**Computed volume per atom and density of elemental crystals**

Below are volume per atom and density of 10 elemental crystals, calculated with revPBE using the unnamed plane-wave code.

| crystal | structure | volume per atom (Å³) | density (g/cm³) |
|---|---|---|---|
| Ir | Pm-3n | 15.26 | 20.9 |
| Cu | Pm-3m | 14.35 | 7.4 |
| Y | Pm-3m | 36.28 | 4.1 |
| In | Pm-3n | 29.22 | 6.5 |
| W | fcc | 16.59 | 18.4 |
| Ga | fcc | 19.50 | 5.9 |
| Hf | bcc | 22.83 | 13.0 |
| K | fcc | 80.11 | 0.8 |
| Ti | diamond | 24.26 | 3.3 |
| Cs | Pm-3m | 140.62 | 1.6 |

As a rule, the entries with a larger volume per atom are those with a lower density. The trend does not hold for W and Cu. Although the volume per atom of W is larger (16.59 Å³ versus 14.35 Å³), its density is higher (18.4 g/cm³ versus 7.4 g/cm³). Heavier atoms account for the difference. With a mean atomic mass of 183.84 u against 63.55 u for Cu, W ends up denser, although each of its atoms occupies more volume.